Given: the distance to the site's neighbours, substitution energy and change in volume per atom of 8 arsenic-doped crystals, as calculated with PBEsol in VASP 6.6.1.

```
crystal     crystal structure                                                                 defect  mean distance to neighbours (Å)  substitution energy (eV)  change in volume (%)
Zn6TeSe3S2               P3m1                                             As-doped, cell of 36 atoms                            2.377                       1.8                -0.235
NaPt2Se3               P6_3mc                                             As-doped, cell of 24 atoms                            2.416                       0.9                -0.139
BeSe                 wurtzite     As-doped, −3% biaxial strain in the (0001) plane, cell of 36 atoms                            2.184                       2.4                 0.379
GaP                      R-3m  As-doped, +0.75% biaxial strain in the (0001) plane, cell of 28 atoms                            2.420                       0.2                 0.387
GaInSbP                  P3m1                                             As-doped, cell of 32 atoms                            2.583                       0.0                 0.746
Ga2SbP                  P-4m2                                             As-doped, cell of 32 atoms                            2.496                       0.0                 0.763
SiGe3                    P3m1                                             As-doped, cell of 32 atoms                            2.506                       0.3                 0.769
HfPN3                    Amm2                                             As-doped, cell of 30 atoms                            1.822                       2.5                 1.775
```

Across this table, change in volume per atom and distance to the site's neighbours vary without a clear connection. The largest change in volume per atom belongs to As-doped HfPN3, at 1.775 %, and the smallest change in volume per atom to As-doped Zn6TeSe3S2, at -0.235 %. For the 3 crystals that contain selenium, the mean change in volume per atom is 0.002 %. For the rest it is 0.888 %.

Each defect is neutral, and its energy is taken for atoms exchanged with the pure elements.